The effective electron mass and effective hole mass of 7 crystals of space group R3m that contain phosphorus in this table come from LDA calculations in SIESTA. All geometries come from an earlier relaxation with PBEsol.

```
crystal,electron mass (mₑ),hole mass (mₑ)
Al3Ga4P7,0.368,0.26
Al2AsP,0.314,0.27
Ga3In2P5,0.102,0.19
GaIn3P4,0.065,0.13
AlGa4P5,0.332,0.22
AlGa2In2P5,0.102,0.21
Ga4InP5,0.187,0.24
```

Crystals with a larger effective electron mass mostly have a larger effective hole mass as well. Compare Al3Ga4P7 and Al2AsP: the effective electron mass is larger for Al3Ga4P7 (0.368 mₑ, against 0.314 mₑ), but the effective hole mass is smaller (0.26 mₑ, against 0.27 mₑ). Of all crystals here, Al3Ga4P7 has the largest effective electron mass and GaIn3P4 the smallest.